# Volume per atom, net spin moment per atom and density of states near the Fermi level of crystals that contain platinum

This table covers 11 crystals that contain platinum. The columns give volume per atom, net spin moment per atom and density of states near the Fermi level, calculated with PBEsol in VASP 6.6.1.

| crystal | structure | volume per atom (Å³) | net moment per atom (μB) | DOS within 0.2 eV of the Fermi level (states/eV per atom) |
|---|---|---|---|---|
| Fe4Pt | I4/mmm | 12.1 | 2.19 | 1.059 |
| Mn3Ni2Pt | Cmmm | 12.8 | 2.15 | 0.654 |
| Mn2NiPt | Cmmm | 13.3 | 2.14 | 0.630 |
| MnFeCo5Pt | Pmmm | 11.2 | 1.55 | 1.470 |
| GdYPt2Pb2 | R3m | 24.8 | 1.24 | 1.094 |
| FeNi2Pd2Pt | C2 | 13.0 | 0.87 | 0.997 |
| NdPt5 | P6/mmm | 18.0 | 0.52 | 1.863 |
| Ni3Pd2Pt3 | Pmmm | 13.3 | 0.39 | 1.660 |
| PrPt3 | Cu3Au type | 17.3 | 0.37 | 2.166 |
| Al3FePt4 | P3m1 | 14.3 | 0.31 | 0.529 |
| FePtB2 | I-4m2 | 9.2 | 0.19 | 0.621 |

Sorting by volume per atom gives no clear order in the net spin moment per atom. These calculations do not show whether all of these crystals can be made. Some exist only on paper.